### Calculated change in volume per atom and distance to the site's neighbours of point defects in crystals that contain oxygen

Below are the change in volume per atom and distance to the site's neighbours of 8 point defects in crystals that contain oxygen, as calculated using MACE-MPA-0 in MACE.

| crystal | crystal structure | defect | change in volume (%) | mean distance to neighbours (Å) |
|---|---|---|---|---|
| LaInCu2O4 | C2/m | 12.5% N, +2% biaxial strain in the (001) plane | 0.07 | 1.7982 |
| SrRu2PbO6 | Imm2 | 16.7% N | 0.22 | 1.8328 |
| CoPtO2 | R-3m | 25% Fe, −2.25% biaxial strain in the (0001) plane | 0.34 | 1.9801 |
| Ba4Nb2O9 | P6_3/m | Zr-doped, cell of 30 atoms | 0.87 | 2.0224 |
| Mg2Sn3O8 | P6_3mc | Li-doped, cell of 26 atoms | 0.92 | 2.2301 |
| AlGa3O6 | Cm | 11.1% Zn | 1.18 | 2.1181 |
| GeSn3O8 | Cmmm | Sb-doped, cell of 24 atoms | 1.25 | 2.0462 |
| Al2O3 | R-3c | Li-doped, cell of 40 atoms | 1.36 | 2.0951 |

Of the crystals listed, Li-doped Al2O3 has the largest change in volume per atom (1.36 %) and LaInCu2O4 with 12.5% N the smallest (0.07 %). There is a general tendency for the change in volume per atom to be larger where the distance to the site's neighbours is larger. Li-doped Mg2Sn3O8 and Sb-doped GeSn3O8 are an exception: the distance to the site's neighbours of Li-doped Mg2Sn3O8 is larger (2.2301 Å against 2.0462 Å), but its change in volume per atom of 0.92 % is smaller than that of Sb-doped GeSn3O8 (1.25 %).